Density, volume per atom and density of states near the Fermi level of crystals that contain niobium

The calculations used rVV10 in the unnamed plane-wave code and cover 16 crystals that contain niobium. For each, the table gives the density, volume per atom and density of states near the Fermi level.

| crystal | structure | density (g/cm³) | volume per atom (Å³) | DOS within 0.2 eV of the Fermi level (states/eV per atom) |
|---|---|---|---|---|
| NbTeS | P-6m2 | 5.93 | 23.573 | 1.2 |
| NbTe2 | P6_3/mmc | 6.82 | 28.254 | 1.1 |
| NbTeS | R3m | 5.81 | 24.054 | 1.1 |
| NbSeS | R3m | 5.25 | 21.485 | 1.0 |
| NbSnTe4 | P3m1 | 6.40 | 31.224 | 0.9 |
| Nb3SeS5 | R3 | 4.69 | 20.386 | 0.6 |
| NbMoSe4 | Cm | 6.39 | 21.866 | 0.6 |
| Zr2NbCN2 | Pm | 6.63 | 13.169 | 0.6 |
| NbMoSeS3 | Pm | 5.08 | 19.814 | 0.5 |
| TiNbN2 | P4/mmm | 6.68 | 10.486 | 0.5 |
| Nb3GeSnC3 | P3m1 | 5.92 | 17.755 | 0.5 |
| Ti2NbSe2S4 | P3m1 | 4.24 | 20.668 | 0.4 |
| NbSi2C3 | P3m1 | 4.56 | 11.232 | 0.4 |
| NbSi3Ge2C2 | P3m1 | 4.59 | 15.650 | 0.4 |
| NbV2CN2 | Pm | 6.12 | 10.616 | 0.3 |
| Ta2NbCN2 | Pm | 11.37 | 12.045 | 0.2 |

There is a tendency for the density of states near the Fermi level to be higher where the volume per atom is larger. A departure from this pattern appears for Ti2NbSe2S4 and Zr2NbCN2. The volume per atom is larger for Ti2NbSe2S4 (20.668 Å³) than for Zr2NbCN2 (13.169 Å³), yet the density of states near the Fermi level is lower for Ti2NbSe2S4 (0.4 states/eV per atom) than for Zr2NbCN2 (0.6 states/eV per atom). NbSnTe4 shows the largest volume per atom, 31.224 Å³. At the other end, TiNbN2 has the smallest volume per atom, 10.486 Å³.